Table of density of states near the Fermi level and mean nearest-neighbour distance for elemental crystals

The table lists the density of states near the Fermi level and mean nearest-neighbour distance of 14 elemental crystals. All values were calculated with LDA in VASP.

| crystal | structure | DOS within 0.2 eV of the Fermi level (states/eV per atom) | mean nearest-neighbour distance (Å) |
|---|---|---|---|
| S | Pbam | 0.40 | 2.0571 |
| As | Cmce | 0.10 | 2.4741 |
| V | hcp | 1.62 | 2.5387 |
| Ir | Fd-3m | 1.67 | 2.6614 |
| Pt | R-3m | 1.80 | 2.7310 |
| Ag | I4/mmm | 0.27 | 2.7677 |
| Au | I4/mmm | 0.28 | 2.8043 |
| Nb | hcp | 1.32 | 2.8084 |
| Zr | hcp | 1.05 | 3.1284 |
| In | bcc | 0.44 | 3.1846 |
| Bi | Pm-3m | 0.55 | 3.1972 |
| Sn | fcc | 0.52 | 3.3176 |
| Sm | hcp | 8.56 | 3.4772 |
| Yb | bcc | 0.66 | 3.5020 |

There is no clear connection between the mean nearest-neighbour distance and the density of states near the Fermi level in these data. Sm has the highest density of states near the Fermi level in the table, 8.56 states/eV per atom. The lowest density of states near the Fermi level belongs to As, with 0.10 states/eV per atom. Sm and Yb have nearly the same mean nearest-neighbour distance, 3.4772 Å and 3.5020 Å. Their density of states near the Fermi level differs clearly: 8.56 states/eV per atom against 0.66 states/eV per atom.